**Mean nearest-neighbour distance, electronic permittivity and band gap in crystals that contain antimony**

Below are 14 crystals that contain antimony. For each, the mean nearest-neighbour distance, electronic permittivity and band gap are given. The values come from PBEsol calculations in VASP.

| crystal | structure | mean nearest-neighbour distance (Å) | electronic relative permittivity | band gap (eV) |
|---|---|---|---|---|
| Li5SbO5 | C2/m | 1.9686 | 3.29 | 3.08 |
| K3Sb2Cl9 | P321 | 2.7128 | 3.42 | 2.32 |
| BSbO4 | I-4 | 1.5458 | 3.52 | 2.63 |
| Rb3Sb2Cl9 | P321 | 2.7566 | 3.58 | 2.23 |
| Sr3SbCl3 | Pm-3m | 3.1089 | 4.56 | 1.50 |
| TaSbO5 | Amm2 | 1.9294 | 4.71 | 1.21 |
| ScAlSb2O6 | R3m | 1.9585 | 5.13 | 3.06 |
| AlSbO3 | R3m | 1.8987 | 5.37 | 2.91 |
| PbSbClO2 | Cmcm | 2.3866 | 5.96 | 1.79 |
| TaSbO4 | Pmn2_1 | 1.9914 | 6.10 | 2.05 |
| TaSbO4 | Pc | 1.9818 | 6.36 | 2.07 |
| Li3Sb | Fm-3m | 2.8113 | 10.04 | 0.71 |
| Al5Sb4As | I-4 | 2.5719 | 11.65 | 1.14 |
| HfRhSb | half-Heusler | 2.6940 | 15.71 | 1.16 |

HfRhSb has the highest electronic permittivity in the table, 15.71. Li5SbO5 has the lowest electronic permittivity, 3.29. The electronic permittivity and the band gap tend to move in opposite directions. A higher electronic permittivity usually comes with a smaller band gap. Compare TaSbO4 (Pc) and TaSbO5. The electronic permittivity of TaSbO4 (Pc) is higher: 6.36 against 4.71. But its band gap is larger: 2.07 eV against 1.21 eV.